# Films that contain tantalum and their calculated mean nearest-neighbour distance and surface energy

For 9 films that contain tantalum the table gives mean nearest-neighbour distance and surface energy. The numbers were calculated with PET-MAD-S 1.6, run in UPET 0.3.1.

<table>
<tr><th>crystal</th><th>crystal structure</th><th>film</th><th>mean nearest-neighbour distance (Å)</th><th>surface energy (J/m²)</th></tr>
<tr><td>Ta2AsP(010)</td><td>Imm2</td><td>5.1 Å</td><td>2.52</td><td>2.8</td></tr>
<tr><td>TaRe2(110)</td><td>I4/mmm</td><td>8.9 Å</td><td>2.64</td><td>2.8</td></tr>
<tr><td>TaVO5(100)</td><td>Pmn2_1</td><td>9.4 Å</td><td>1.75</td><td>0.7</td></tr>
<tr><td>TaC(001)</td><td>rock salt</td><td>11.2 Å</td><td>2.15</td><td>1.5</td></tr>
<tr><td>Ta3Ga2(100)</td><td>P4/mbm</td><td>10.3 Å</td><td>2.59</td><td>2.9</td></tr>
<tr><td>TaMo(010)</td><td>Cmmm</td><td>14.0 Å</td><td>2.74</td><td>2.6</td></tr>
<tr><td>Ta3WMo2(110)</td><td>P4/mmm</td><td>6.8 Å</td><td>2.73</td><td>3.0</td></tr>
<tr><td>TaNbC2(110)</td><td>P4/mmm</td><td>4.5 Å</td><td>2.18</td><td>1.8</td></tr>
<tr><td>MgTa2O6(001)</td><td>P4_2/mnm</td><td>9.3 Å</td><td>1.88</td><td>2.2</td></tr>
</table>

The mean nearest-neighbour distance spans from TaVO5(100), at 1.75 Å, to TaMo(010), at 2.74 Å. As the surface energy goes up, the mean nearest-neighbour distance mostly goes up with it. Ta3Ga2(100) breaks this: its surface energy is higher than that of TaMo(010), 2.9 J/m² against 2.6 J/m², yet its mean nearest-neighbour distance is smaller, 2.59 Å against 2.74 Å.